For 9 crystals of space group P-43m, the bulk modulus and band gap have been calculated with LDA, using Quantum ESPRESSO. The results are collected in the table below.

| crystal | bulk modulus (GPa) | band gap (eV) |
|---|---|---|
| Si3C5 | 259.33 | 1.303 |
| SiSn3C4 | 162.80 | 1.713 |
| Al4P3N | 107.80 | 0.430 |
| Al4AsP3 | 86.46 | 1.119 |
| Al4As3P | 78.95 | 1.197 |
| Al4SbAs3 | 69.70 | 0.645 |
| Zn4TeSe3 | 67.47 | 0.970 |
| Al4Sb3As | 60.39 | 0.751 |
| Hg4Te3Se | 51.41 | 0.000 |

The largest band gap in the table belongs to SiSn3C4 (1.713 eV), the smallest to Hg4Te3Se (0.000 eV). The table shows a tendency for band gap and bulk modulus to increase together, though not without exceptions. This does not hold for Zn4TeSe3 and Al4P3N. The band gap is 0.970 eV for Zn4TeSe3 and 0.430 eV for Al4P3N, while the bulk modulus is 67.47 GPa and 107.80 GPa, so the bulk modulus of Zn4TeSe3 is lower.